## Calculated lattice parameter b and volume per atom of crystals of space group C222 that contain silicon

For 9 crystals of space group C222 that contain silicon, this entry gives lattice parameter b and volume per atom as obtained from PBE calculations in CP2K. Only the formula is needed for the mean atomic mass, which is therefore not a result of the calculations.

| crystal | b (Å) | volume per atom (Å³) | mean atomic mass (u) |
|---|---|---|---|
| Si2CO6 | 8.18 | 11.8 | 18 |
| Ti2CrSi6 | 8.08 | 13.4 | 35 |
| WMo2Si6 | 7.99 | 13.6 | 60 |
| Ti2VMoSi8 | 8.52 | 13.6 | 39 |
| Zr2Ni2PtRuSi4 | 10.07 | 14.9 | 71 |
| TiNbSi3Ge | 8.73 | 15.0 | 50 |
| HfTa2Si6 | 8.38 | 15.1 | 79 |
| HfSi2O6 | 9.86 | 17.1 | 37 |
| ZrSi2O6 | 9.98 | 17.4 | 27 |

Crystals with a larger volume per atom tend to have a larger lattice parameter b as well. Compared with Si2CO6, WMo2Si6 has a larger volume per atom, 13.6 Å³ against 11.8 Å³. Even so, its lattice parameter b of 7.99 Å is smaller than that of Si2CO6, 8.18 Å.